## A computational survey of band gaps in crystals of 5 elements

I calculated the band gaps of 14 crystals of 5 elements with HSE06@PBE in GPAW 26.7.0 and list the results in the table below. All structures were relaxed with PBE prior to the calculations reported here. The mean atomic mass in the table is not a result of the calculations but follows directly from each formula.

```
crystal        structure  band gap (eV)  mean atomic mass (u)
GaAuGeTe2Se2          C2            0.9                 107.5
Cs2CdPbBr2Cl4     P4/mmm            2.7                  88.7
ZnCd2TeSeS        Pmn2_1            1.2                  88.1
Zn2Cd2HgSe3S2         Cm            1.2                  85.7
Cs2InBiBrCl5        I4mm            1.9                  84.7
AlInHgSe2O2           C2            1.7                  76.0
Li2Pt4BiAsO8        P4mm            1.6                  75.4
AlGa3In2As5P          P1            1.0                  72.6
CaLiLaHf3O9         P3m1            5.7                  57.7
LiTaAlBiO6          P4mm            3.7                  52.0
SrLaZnSbO6         F-43m            3.9                  51.0
Al2Ga2InAsP4          Cm            2.2                  50.7
Zn2AlGaIn2O8        C2/m            3.2                  41.8
NaLiH4Cl2O2         Cmcm            6.5                  13.7
```

- I observe a tendency for the mean atomic mass to decrease as the band gap increases, with some exceptions.
- An exception is found for Cs2CdPbBr2Cl4 and AlGa3In2As5P: the band gap of Cs2CdPbBr2Cl4 is larger (2.7 eV against 1.0 eV), yet its mean atomic mass is higher (88.7 u against 72.6 u).
- I find the largest band gap for NaLiH4Cl2O2 and the smallest for GaAuGeTe2Se2, at 6.5 eV and 0.9 eV respectively.
- The 4 crystals that contain lithium have a mean band gap of 4.4 eV, against 2.0 eV for the rest.